### Crystals that contain cobalt: calculated formation energy, volume per atom and net spin moment per atom outside the frozen 4f shells

For 10 crystals that contain cobalt, we calculated the formation energy, volume per atom and net spin moment per atom outside the frozen 4f shells with PBE, using VASP, and the results are collected in the table below.

| crystal | structure | formation energy (eV/atom) | volume per atom (Å³) | net moment per atom, without frozen 4f (μB) |
|---|---|---|---|---|
| TbCoB4 | Pbam | -0.58 | 9.5 | 0.0 |
| Dy2Co7B3 | P6/mmm | -0.41 | 11.6 | 0.3 |
| TbCo9Si4 | I4/mcm | -0.49 | 12.1 | 0.4 |
| DyCo4B | P6/mmm | -0.31 | 12.3 | 0.6 |
| Ho5Co18Ni3B4 | P6/mmm | -0.29 | 12.5 | 0.6 |
| Er2Ta3Mn2Co12 | R-3m | -0.04 | 14.0 | 0.9 |
| PrGa2Co3 | P6/mmm | -0.31 | 15.5 | 0.1 |
| Tm2Ga9Co3 | Cmcm | -0.47 | 15.7 | 0.0 |
| Dy3In3Co2Pt | P-62m | -0.50 | 20.9 | 0.0 |
| Dy3GaCoSe7 | P6_3 | -1.55 | 23.2 | 0.1 |

The formation energy and the net spin moment per atom outside the frozen 4f shells largely move together, so a higher formation energy mostly comes with a larger net spin moment per atom outside the frozen 4f shells. The trend does not hold for PrGa2Co3 and TbCo9Si4. Although the formation energy of PrGa2Co3, -0.31 eV/atom, is higher than that of TbCo9Si4, -0.49 eV/atom, its net spin moment per atom outside the frozen 4f shells is smaller, at 0.1 μB against 0.4 μB. The mean net spin moment per atom outside the frozen 4f shells is 0.1 μB among the 3 crystals that contain gallium and 0.4 μB among the rest.

Calculations with PBE generally yield slightly larger volumes than measurement, and correspondingly slightly lower densities.